Calculated mean nearest-neighbour distance and minimum direct gap for crystals of space group C2/m

For this table I ran VASP 6.6.1 with PBEsol on 13 crystals of space group C2/m and took their mean nearest-neighbour distance and minimum direct gap from the output.

\begin{tabular}{lrr}
\hline
crystal & mean nearest-neighbour distance (Å) & minimum direct gap (eV) \\
\hline
Ga2In2GeO8 & 1.8811 & 1.5 \\
Mg2Sb2O7 & 1.9260 & 2.4 \\
Mg2GeSnO6 & 1.9857 & 2.3 \\
SnO2 & 1.9981 & 1.1 \\
LaTaO4 & 1.9991 & 4.2 \\
YAlGaN3 & 2.0723 & 2.2 \\
YScAl2N4 & 2.1086 & 1.6 \\
Bi4INO4 & 2.3313 & 0.3 \\
BaW2S6 & 2.4050 & 0.8 \\
In2S3 & 2.4845 & 0.5 \\
NaSbS2 & 2.6017 & 0.2 \\
Ba4Cu2P3Cl3 & 2.6503 & 0.3 \\
Rb2CaHfSe4 & 2.8731 & 1.0 \\
\hline
\end{tabular}

Rb2CaHfSe4 comes out on top in mean nearest-neighbour distance at 2.8731 Å, while Ga2In2GeO8 sits at the bottom with 1.8811 Å. Where the mean nearest-neighbour distance is larger, the minimum direct gap is mostly smaller.

LaTaO4 and Ga2In2GeO8 don't fit the trend. Although LaTaO4 has the larger mean nearest-neighbour distance (1.9991 Å versus 1.8811 Å), its minimum direct gap is larger: 4.2 eV against 1.5 eV. Rb2CaHfSe4 is another exception: its mean nearest-neighbour distance is larger than that of Bi4INO4 (2.8731 Å against 2.3313 Å), yet its minimum direct gap is larger (1.0 eV against 0.3 eV). I find almost equal mean nearest-neighbour distances for Mg2GeSnO6 and LaTaO4, 1.9857 Å and 1.9991 Å, yet the minimum direct gap is 2.3 eV for one and 4.2 eV for the other.